**Crystals of space group P4/mmm: minimum optical phonon frequency, bulk modulus and elastic constant C13**

Calculated values of minimum optical phonon frequency, bulk modulus and elastic constant C13 for 16 crystals of space group P4/mmm follow. Method: MACE-MPA-0, program: MACE.

```json
[
  {"crystal": "GaInTe2", "min. optical phonon at Γ (cm⁻¹)": 25.92, "bulk modulus (GPa)": 43.8, "C13 (GPa)": 26},
  {"crystal": "FeSn2", "min. optical phonon at Γ (cm⁻¹)": 73.10, "bulk modulus (GPa)": 52.0, "C13 (GPa)": 16},
  {"crystal": "Y2ZnRh", "min. optical phonon at Γ (cm⁻¹)": 80.72, "bulk modulus (GPa)": 79.5, "C13 (GPa)": 58},
  {"crystal": "VCuSO2", "min. optical phonon at Γ (cm⁻¹)": -209.42, "bulk modulus (GPa)": 112.2, "C13 (GPa)": 29},
  {"crystal": "BaNbPO2", "min. optical phonon at Γ (cm⁻¹)": -276.78, "bulk modulus (GPa)": 112.4, "C13 (GPa)": 34},
  {"crystal": "FeAg", "min. optical phonon at Γ (cm⁻¹)": 130.79, "bulk modulus (GPa)": 131.3, "C13 (GPa)": 103},
  {"crystal": "Ba2NbFeO6", "min. optical phonon at Γ (cm⁻¹)": -112.92, "bulk modulus (GPa)": 138.2, "C13 (GPa)": 93},
  {"crystal": "Fe2NiPd", "min. optical phonon at Γ (cm⁻¹)": 143.72, "bulk modulus (GPa)": 159.9, "C13 (GPa)": 130},
  {"crystal": "Zn2Fe3Ni5", "min. optical phonon at Γ (cm⁻¹)": 65.03, "bulk modulus (GPa)": 162.3, "C13 (GPa)": 151},
  {"crystal": "Sr2HfTiO6", "min. optical phonon at Γ (cm⁻¹)": -209.35, "bulk modulus (GPa)": 167.8, "C13 (GPa)": 90},
  {"crystal": "SrTi2GeO6", "min. optical phonon at Γ (cm⁻¹)": -219.06, "bulk modulus (GPa)": 169.4, "C13 (GPa)": 108},
  {"crystal": "NiAgPt2", "min. optical phonon at Γ (cm⁻¹)": 100.42, "bulk modulus (GPa)": 173.1, "C13 (GPa)": 141},
  {"crystal": "Al6Ni5Rh", "min. optical phonon at Γ (cm⁻¹)": 72.59, "bulk modulus (GPa)": 175.7, "C13 (GPa)": 146},
  {"crystal": "YSc2AlN4", "min. optical phonon at Γ (cm⁻¹)": -279.56, "bulk modulus (GPa)": 181.6, "C13 (GPa)": 119},
  {"crystal": "Co4Ni4CN", "min. optical phonon at Γ (cm⁻¹)": 63.54, "bulk modulus (GPa)": 209.7, "C13 (GPa)": 132},
  {"crystal": "NbCo2Cu", "min. optical phonon at Γ (cm⁻¹)": 157.35, "bulk modulus (GPa)": 223.5, "C13 (GPa)": 169}
]
```

NbCo2Cu has the highest elastic constant C13 in the table, 169 GPa, and FeSn2 the lowest, 16 GPa. The elastic constant C13 and the bulk modulus tend to increase together across the table. Compare Zn2Fe3Ni5 with YSc2AlN4: elastic constant C13 151 GPa and 119 GPa, bulk modulus 162.3 GPa and 181.6 GPa. Here the higher elastic constant C13 comes with the lower bulk modulus. Mean elastic constant C13: 140 GPa for the 5 entries that contain nickel, 77 GPa for the rest.

A negative frequency in this table is an imaginary frequency. It shows that the crystal is not stable in the structure used here.